Results for crystals of three elements: mean nearest-neighbour distance, Debye temperature and Young's modulus

Using SevenNet-0 in SevenNet, we computed the mean nearest-neighbour distance, Debye temperature and Young's modulus of 10 crystals of three elements. The table summarizes these results.

```
crystal	structure	mean nearest-neighbour distance (Å)	elastic Debye temperature (K)	Young's modulus (GPa)
Hf3NbO8	Amm2	2.05	329.1	123.5
AuPd5Sn2	Amm2	2.81	155.8	47.5
TaAlRu2	P4/mmm	2.67	306.5	160.5
ZrAlC2	R-3m	2.24	669.9	270.0
MnInNi2	Pm-3m	2.53	219.5	59.1
Mg4Zn3O7	R-3m	2.14	586.0	181.1
Mg2Zn3O5	I-4m2	2.00	442.2	109.9
Hf3VC4	Pm-3m	2.28	527.3	370.9
Zr3Nb3Hg2	P321	2.78	198.0	69.9
Si2Ge3Sn	Imm2	2.47	236.5	50.7
```

The mean nearest-neighbour distance spans from 2.00 Å for Mg2Zn3O5 to 2.81 Å for AuPd5Sn2. A larger mean nearest-neighbour distance usually goes with a lower Debye temperature in this set. ZrAlC2 and Mg2Zn3O5 run against this trend. ZrAlC2 has the larger mean nearest-neighbour distance (2.24 Å against 2.00 Å). Yet its Debye temperature is higher (669.9 K against 442.2 K). Hf3VC4 and Hf3NbO8 form one more exception. The larger mean nearest-neighbour distance belongs to Hf3VC4 (2.28 Å, compared with 2.05 Å for Hf3NbO8). The Debye temperature of Hf3VC4, at 527.3 K, is higher than the 329.1 K found for Hf3NbO8.